Below are minimum direct gaps for 12 crystals of space group R3m. The values come from PBEsol+D3(BJ) calculations run in GPAW 26.7.0. Before these calculations, all structures had been relaxed with r2SCAN. Mean atomic mass is a property of the formula, not a result of these runs.

| crystal | minimum direct gap (eV) | mean atomic mass (u) |
|---|---|---|
| Ga2AsP | 0.98 | 61.3 |
| MgZnO2 | 1.60 | 30.4 |
| RbBrO3 | 3.84 | 42.7 |
| Ag6SbPTe6 | 0.51 | 111.8 |
| RbSe3Br | 1.09 | 80.5 |
| CuCSN | 2.41 | 30.4 |
| AgNO3 | 2.11 | 34.0 |
| GaBAsP | 1.17 | 46.6 |
| RbS3Br | 1.67 | 52.3 |
| Al2SbAs | 0.42 | 62.7 |
| AlGaAsP | 1.21 | 50.7 |
| Ga2O3 | 1.97 | 37.5 |

RbBrO3 has the largest minimum direct gap in the table, 3.84 eV. Al2SbAs has the smallest, 0.42 eV. The table shows a tendency: a larger minimum direct gap goes mostly with a lower mean atomic mass. Against the trend, RbBrO3 has a larger minimum direct gap than MgZnO2, 3.84 eV against 1.60 eV, and a mean atomic mass that is higher, 42.7 u against 30.4 u. Also against the tendency: RbS3Br has a larger minimum direct gap than GaBAsP (1.67 eV and 1.17 eV), while its mean atomic mass is higher (52.3 u and 46.6 u).

Such calculations leave open whether all of these crystals can be made. Some of them exist only on paper.